Using UPET 0.3.1 with PET-OMat-S+D3(BJ), the lattice parameter a, transverse speed of sound and elastic constant C12 were calculated for 17 crystals with the half-Heusler structure. The table shows the results.

| crystal | a (Å) | transverse speed of sound (km/s) | C12 (GPa) |
|---|---|---|---|
| LiGaC | 4.9197 | 5.1 | 12 |
| LiInC | 5.3599 | 3.5 | 27 |
| LiZnAs | 5.8566 | 3.2 | 29 |
| LiAlC | 4.8546 | 7.1 | 29 |
| LiTlC | 5.5124 | 2.6 | 32 |
| LuNiBi | 6.3146 | 2.3 | 43 |
| LiZnN | 4.8524 | 4.3 | 45 |
| HfNiSi | 5.7146 | 3.2 | 95 |
| TaFeSb | 5.8933 | 2.8 | 96 |
| HfPtSi | 6.0394 | 2.4 | 126 |
| VRuSb | 5.9770 | 2.3 | 129 |
| TiPdGe | 5.8917 | 2.7 | 130 |
| ZrPtGe | 6.1453 | 2.5 | 135 |
| TiPtSi | 5.8305 | 2.9 | 136 |
| HfPtGe | 6.1214 | 2.1 | 141 |
| TaRuSb | 6.1319 | 2.3 | 174 |
| NbRuP | 5.8020 | 3.1 | 174 |

In most cases, a crystal with a larger lattice parameter a has a lower transverse speed of sound. Against this tendency, LiZnAs has a larger lattice parameter a than LiTlC (5.8566 Å against 5.5124 Å) and still a higher transverse speed of sound (3.2 km/s against 2.6 km/s). Another case to look at is ZrPtGe compared with VRuSb. Although ZrPtGe has the larger lattice parameter a of the two, at 6.1453 Å against 5.9770 Å, its transverse speed of sound is higher: 2.5 km/s for ZrPtGe, 2.3 km/s for VRuSb.